Table of lattice parameter a, Fermi velocity and density of states near the Fermi level for crystals with the rock-salt structure

This table collects the lattice parameter a, Fermi velocity and density of states near the Fermi level of 7 crystals with the rock-salt structure. The values come from WC calculations carried out in Quantum ESPRESSO. The mean atomic mass follows directly from each formula and is not a calculated quantity.

```json
[
  {"crystal": "SnAs", "a (Å)": 5.709, "mean Fermi velocity (×10⁵ m/s)": 15.10, "DOS within 0.2 eV of the Fermi level (states/eV per atom)": 0.31, "mean atomic mass (u)": 96.82},
  {"crystal": "SnP", "a (Å)": 5.526, "mean Fermi velocity (×10⁵ m/s)": 14.29, "DOS within 0.2 eV of the Fermi level (states/eV per atom)": 0.31, "mean atomic mass (u)": 74.84},
  {"crystal": "GaSb", "a (Å)": 5.703, "mean Fermi velocity (×10⁵ m/s)": 11.69, "DOS within 0.2 eV of the Fermi level (states/eV per atom)": 0.55, "mean atomic mass (u)": 95.74},
  {"crystal": "GaAs", "a (Å)": 5.316, "mean Fermi velocity (×10⁵ m/s)": 9.53, "DOS within 0.2 eV of the Fermi level (states/eV per atom)": 0.54, "mean atomic mass (u)": 72.32},
  {"crystal": "InAs", "a (Å)": 5.659, "mean Fermi velocity (×10⁵ m/s)": 8.46, "DOS within 0.2 eV of the Fermi level (states/eV per atom)": 0.56, "mean atomic mass (u)": 94.87},
  {"crystal": "GaP", "a (Å)": 5.099, "mean Fermi velocity (×10⁵ m/s)": 8.37, "DOS within 0.2 eV of the Fermi level (states/eV per atom)": 0.53, "mean atomic mass (u)": 50.35},
  {"crystal": "VN", "a (Å)": 4.083, "mean Fermi velocity (×10⁵ m/s)": 4.59, "DOS within 0.2 eV of the Fermi level (states/eV per atom)": 0.82, "mean atomic mass (u)": 32.47}
]
```

Ordered by mean atomic mass, the crystals fall in exactly the same sequence as when ordered by lattice parameter a. The largest lattice parameter a in the table belongs to SnAs (5.709 Å), the smallest to VN (4.083 Å).